**Crystals with the half-Heusler structure compared by lattice parameter a and minimum direct gap**

Below, lattice parameter a and minimum direct gap for 7 crystals with the half-Heusler structure. All of it was calculated in Quantum ESPRESSO at the WC level.

```
crystal  a (Å)  minimum direct gap (eV)
ZrTeO    6.317                     0.92
ZrCoBi   6.147                     1.73
HfCoBi   6.133                     1.30
LiCdP    6.053                     0.58
TiCoBi   5.957                     1.64
ZrSeO    5.930                     1.31
ZrSO     5.730                     1.52
```

Looking at lattice parameter a, the range runs from 5.730 Å for ZrSO up to 6.317 Å for ZrTeO. Sorting by minimum direct gap does not put the lattice parameter a in any recognisable order. Swap one element for the next one down the group and the lattice parameter a goes up: ZrSO 5.730 Å, ZrSeO 5.930 Å, ZrTeO 6.317 Å.